We ran PBE calculations in VASP for 15 films that contain cadmium, and the table gives their surface energy, mean nearest-neighbour distance, band gap and ionisation energy.

| crystal | crystal structure | film | surface energy (J/m²) | mean nearest-neighbour distance (Å) | band gap (eV) | ionisation energy (eV) |
|---|---|---|---|---|---|---|
| BaCd2BiSb(11-20) | P3m1 | 7.4 Å | 0.366 | 3.02 | 0.2 | 3.7 |
| CdSb2(100) | Pna2_1 | 17.0 Å | 0.193 | 2.83 | 0.8 | 4.5 |
| CdPbTeSe(11-20) | R3m | 6.5 Å | 0.168 | 2.78 | 1.6 | 5.0 |
| CdSe2(001) | Pa-3 | 6.7 Å | 0.128 | 2.52 | 0.8 | 5.1 |
| ZnCdHgTe3(010) | Imm2 | 4.6 Å | 0.133 | 2.71 | 1.5 | 5.2 |
| Cd2HgTe3(100) | I-4m2 | 4.7 Å | 0.131 | 2.79 | 1.5 | 5.3 |
| CdSiAs2(110) | I-42d | 4.2 Å | 0.425 | 2.39 | 1.0 | 5.4 |
| Zn2CdTe3(11-20) | P3m1 | 4.5 Å | 0.160 | 2.63 | 2.2 | 5.4 |
| HfAl2CdO6(11-20) | P-3m1 | 6.8 Å | 0.703 | 1.88 | 2.2 | 5.5 |
| Cd5SeS4(11-20) | R3m | 6.3 Å | 0.351 | 2.52 | 1.7 | 5.8 |
| Cd3Se2S(110) | Cmc2_1 | 12.7 Å | 0.253 | 2.58 | 1.3 | 5.9 |
| ZnCd2SeS2(11-20) | P3m1 | 8.3 Å | 0.241 | 2.44 | 1.7 | 5.9 |
| Zn2CdS3(100) | Cmc2_1 | 5.9 Å | 0.358 | 2.33 | 2.6 | 6.4 |
| Cd3Br4F2(100) | I4/mmm | 4.1 Å | 0.169 | 2.42 | 1.5 | 6.5 |
| CaCdF4(100) | Pmmn | 5.8 Å | 0.574 | 2.32 | 3.6 | 6.8 |

CaCdF4(100) tops the table in ionisation energy with 6.8 eV, while BaCd2BiSb(11-20) comes last with 3.7 eV. There is a tendency for the ionisation energy to be lower in crystals whose mean nearest-neighbour distance is larger. Compare Cd3Se2S(110) with CdSiAs2(110). With 2.58 Å, Cd3Se2S(110) has a larger mean nearest-neighbour distance than CdSiAs2(110) (2.39 Å), and still its ionisation energy of 5.9 eV is higher than that of CdSiAs2(110), which is 5.4 eV. A mean ionisation energy of 6.0 eV holds for the 4 crystals that contain sulfur, compared with 5.3 eV for the others.